The following table gives substitution energy and maximum gap near the Fermi level for each of 12 bromine-doped crystals, as calculated at the PBEsol level in the unnamed plane-wave code.

| crystal | crystal structure | defect | substitution energy (eV) | max. gap near the Fermi level (eV) |
|---|---|---|---|---|
| In2S3 | R-3c | Br-doped, cell of 30 atoms | 0.2 | 0.3 |
| Mg2Cd3Te3Se2 | Cm | Br-doped, cell of 30 atoms | 0.3 | 1.0 |
| CdGeP2 | I-42d | Br-doped, cell of 32 atoms | 0.6 | 0.4 |
| Ga2HgSe4 | I-4 | Br-doped, cell of 35 atoms | 0.6 | 0.9 |
| Cu2AgPS4 | Pmn2_1 | Br-doped, cell of 32 atoms | 0.9 | 0.6 |
| Ga2Ag2TeS3 | C2 | Br-doped, cell of 32 atoms | 1.1 | 0.6 |
| Mg2SeS | R3m | Br-doped, cell of 32 atoms | 1.5 | 2.3 |
| Cu4SeO | P-43m | Br-doped, cell of 24 atoms | 1.8 | 0.8 |
| CuCSN | R3m | Br-doped, cell of 32 atoms | 3.1 | 1.1 |
| LiNbO3 | R3c | Br-doped, cell of 40 atoms | 4.6 | 2.5 |
| BaTiO3 | R3m | Br-doped, cell of 35 atoms | 4.6 | 1.9 |
| SrTiO3 | cubic perovskite | Br-doped, cell of 40 atoms | 5.7 | 1.7 |

When the crystals are compared pairwise, the one with the larger maximum gap near the Fermi level mostly has the higher substitution energy too. Not every pair follows the rule. For Br-doped Mg2Cd3Te3Se2 the maximum gap near the Fermi level is 1.0 eV and for Br-doped Ga2Ag2TeS3 it is 0.6 eV, yet the substitution energy of Br-doped Mg2Cd3Te3Se2 (0.3 eV) is lower than that of Br-doped Ga2Ag2TeS3 (1.1 eV). The highest substitution energy in the table belongs to Br-doped SrTiO3, at 5.7 eV, and the lowest to Br-doped In2S3, at 0.2 eV. The defects are neutral, and their energies refer to atoms exchanged with the pure elements.